**Work function and density of states near the Fermi level for a set of films with (100) faces**

Listed below are the work function and density of states near the Fermi level of 16 films with (100) faces. All values were obtained from calculations with LDA in SIESTA 5.4.2. The structures used here were obtained beforehand by relaxation with PBEsol.

| crystal | crystal structure | film | work function (eV) | DOS within 0.2 eV of the Fermi level (states/eV per atom) |
|---|---|---|---|---|
| CoNi2IrSi8(100) | – | 8 Å, Ir at the surface | 5.12 | 0.33 |
| Mn2Au5(100) | C2/m | 4.5 Å | 4.92 | 0.48 |
| CoNiSi2(100) | Pmn2_1 | 4.7 Å | 4.86 | 0.58 |
| Ni4SiGe(100) | Pmn2_1 | 3.7 Å | 4.86 | 0.98 |
| Fe3Co(100) | Pmma | 4.0 Å | 4.78 | 1.10 |
| Fe2Ni3(100) | C2/m | 3.6 Å | 4.62 | 1.30 |
| TiNbSi4(100) | Pmma | 5.4 Å | 4.58 | 0.44 |
| Co3Pd(100) | Imm2 | 3.9 Å | 4.56 | 1.28 |
| NiPdGe2(100) | Pmn2_1 | 5.3 Å | 4.53 | 0.44 |
| WMoN2(100) | Imm2 | 8.5 Å | 4.45 | 0.56 |
| FeCoNi(100) | I4mm | 6.1 Å | 4.27 | 1.09 |
| MnCoAs(100) | Pmm2 | 12.4 Å | 4.21 | 0.88 |
| ZrNiSi2(100) | Pmn2_1 | 5.8 Å | 4.18 | 0.62 |
| ZrTaIr2Si2(100) | Pmn2_1 | 3.9 Å | 4.08 | 0.67 |
| HfMoN2(100) | Pnnm | 10.1 Å | 4.00 | 0.64 |
| YMnAl(100) | P4/nmm | 8.4 Å | 3.40 | 0.92 |

The density of states near the Fermi level ranges from 0.33 states/eV per atom for CoNi2IrSi8(100) to 1.30 states/eV per atom for Fe2Ni3(100). The work function and the density of states near the Fermi level do not appear to be related in any clear way here. A similar work function does not imply a similar density of states near the Fermi level: TiNbSi4(100) and Co3Pd(100), at 4.58 eV and 4.56 eV, have a density of states near the Fermi level of 0.44 states/eV per atom and 1.28 states/eV per atom respectively. A mean density of states near the Fermi level of 1.16 states/eV per atom is found for the 3 crystals that contain iron, compared with 0.68 states/eV per atom for the rest.